# Calculated minimum optical phonon frequency, band gap, volume per atom and maximum zone-centre phonon frequency without LO shift of crystals that contain phosphorus

For 7 crystals that contain phosphorus we list here the minimum optical phonon frequency, band gap, volume per atom and maximum zone-centre phonon frequency without LO shift, which were obtained from calculations with PBEsol, carried out in Quantum ESPRESSO.

<table>
<tr><th>crystal</th><th>structure</th><th>min. optical phonon at Γ (cm⁻¹)</th><th>band gap (eV)</th><th>volume per atom (Å³)</th><th>max. phonon at Γ, no LO shift (cm⁻¹)</th></tr>
<tr><td>LaAlP2</td><td>P3m1</td><td>40.7</td><td>0.4</td><td>27.0</td><td>407</td></tr>
<tr><td>GaP</td><td>R-3m</td><td>68.8</td><td>0.7</td><td>20.2</td><td>459</td></tr>
<tr><td>CrP2</td><td>P6/mmm</td><td>-186.8</td><td>0.0</td><td>12.6</td><td>265</td></tr>
<tr><td>Ru2P</td><td>antifluorite</td><td>207.3</td><td>0.0</td><td>13.8</td><td>369</td></tr>
<tr><td>Ca2AuP</td><td>Heusler</td><td>81.8</td><td>0.3</td><td>21.8</td><td>201</td></tr>
<tr><td>InB2P3</td><td>I-4m2</td><td>83.9</td><td>0.0</td><td>15.3</td><td>690</td></tr>
<tr><td>Ga3P2N</td><td>I-4m2</td><td>89.0</td><td>0.2</td><td>16.9</td><td>480</td></tr>
</table>

The volume per atom broadly follows the band gap, so that crystals whose band gap is larger tend to have a volume per atom that is larger too. A departure from this tendency is seen for GaP and LaAlP2. Of the two, GaP has the larger band gap, 0.7 eV compared with 0.4 eV, whereas its volume per atom, 20.2 Å³, is smaller than the 27.0 Å³ of LaAlP2. As is usual for PBEsol, the band gaps obtained here are likely to be smaller than measured ones. In the table of phonon frequencies that follows, a negative entry stands for an imaginary frequency, and its presence indicates that the structure is not stable in the form considered here.